**Distance to the site's neighbours and change in volume per atom of point defects in crystals that contain titanium**

We calculated the distance to the site's neighbours and change in volume per atom of 11 point defects in crystals that contain titanium with MACE-MPA-0, using MACE. The results are listed below.

```
crystal    crystal structure                                                              defect  mean distance to neighbours (Å)  change in volume (%)
TiO                    P-62m                                                            5.56% Pb                           2.5324                 5.436
ZrTi3CrN5               I4mm                                                            16.7% Sn                           2.1852                 3.279
HfTi3O8                 P2/m                                                             12.5% F                           2.1903                 3.411
TiSiC2                   R3m  Zr-doped, −1% biaxial strain in the (0001) plane, cell of 64 atoms                           2.1717                 0.427
TiSiO4                  P321                                                             4.17% N                           1.7769                 1.223
BaTiO3                   R3m                                          Ge-doped, cell of 35 atoms                           2.4630                 7.290
Hf2TiVO8                  Cm                                                             6.25% N                           1.9645                 0.246
Sr2HfTiO6               I4/m                                          Ga-doped, cell of 40 atoms                           2.0150                 0.046
SrTiO3                I4/mcm                                          Cl-doped, cell of 40 atoms                           2.3107                 3.773
Ti7CN6                  R-3m                                                             16.7% O                           2.2148                 0.633
YTiSi                 P4/nmm                                                              25% Al                           2.8945                 2.603
```

The distance to the site's neighbours is largest for YTiSi with 25% Al, at 2.8945 Å, and smallest for TiSiO4 with 4.17% N, at 1.7769 Å. The distance to the site's neighbours and the change in volume per atom tend to rise together: a larger distance to the site's neighbours usually comes with a larger change in volume per atom. YTiSi with 25% Al and Cl-doped SrTiO3 run counter to this tendency. The distance to the site's neighbours of YTiSi with 25% Al (2.8945 Å) exceeds that of Cl-doped SrTiO3 (2.3107 Å), whereas the change in volume per atom of YTiSi with 25% Al (2.603 %) is smaller than that of Cl-doped SrTiO3 (3.773 %). For the 3 entries that contain hafnium, the mean distance to the site's neighbours comes to 2.0566 Å. The other entries average 2.3186 Å.